Listed below are 6 crystals with the hcp structure with their density of states near the Fermi level and Fermi velocity, as computed with LDA in Quantum ESPRESSO.

| crystal | DOS within 0.2 eV of the Fermi level (states/eV per atom) | mean Fermi velocity (×10⁵ m/s) |
|---|---|---|
| Ni | 1.9 | 2.26 |
| Pt | 1.7 | 3.65 |
| Rh | 1.5 | 4.30 |
| Ir | 1.1 | 5.63 |
| Hf | 0.8 | 3.42 |
| Os | 0.6 | 8.09 |

Of the crystals listed, Ni has the highest density of states near the Fermi level (1.9 states/eV per atom) and Os the lowest (0.6 states/eV per atom). Where the density of states near the Fermi level is higher, the Fermi velocity is mostly lower. Rh and Hf are one exception. Rh has the higher density of states near the Fermi level of the two, 1.5 states/eV per atom compared with 0.8 states/eV per atom, while its Fermi velocity, 4.30 ×10⁵ m/s, is higher than that of Hf, 3.42 ×10⁵ m/s.